# Calculated density and mean nearest-neighbour distance of crystals of space group Pm-3m

For 12 crystals of space group Pm-3m, the density and mean nearest-neighbour distance are given in the following table. The values were obtained from calculations with PBEsol+D3(BJ) in GPAW. The mean atomic mass is not calculated in the same way as the other columns. It is obtained from the formula alone.

```
crystal  mean atomic mass (u)  density (g/cm³)  mean nearest-neighbour distance (Å)
Cu3IO                      67             7.94                                 2.23
Ag3IO                      93             8.55                                 2.43
CeB6                       29             5.07                                 1.81
Na3ClO                     24             2.33                                 2.39
Ca3BiN                     69             5.21                                 2.59
Se                         79             6.28                                 2.75
Sn                        119             7.39                                 2.99
LaB6                       29             4.90                                 1.83
Sr4Te3S                    96             4.89                                 3.19
Sb                        122             7.41                                 3.01
S                          32             3.35                                 2.52
Ca3AuN                     66             5.28                                 2.55
```

The smallest mean nearest-neighbour distance in this set, 1.81 Å, belongs to CeB6, and the largest mean nearest-neighbour distance, 3.19 Å, belongs to Sr4Te3S. In general, the mean nearest-neighbour distance tends to be larger where the mean atomic mass is higher. This is a tendency, not a strict rule. An exception to this tendency is formed by Cu3IO and S. The mean atomic mass of Cu3IO is higher (67 u against 32 u), yet its mean nearest-neighbour distance (2.23 Å) is smaller than that of S (2.52 Å). Another exception is seen when Ag3IO is compared with Ca3BiN. Although the mean atomic mass of Ag3IO is higher (93 u versus 69 u), the mean nearest-neighbour distance of Ag3IO is smaller, with 2.43 Å against 2.59 Å.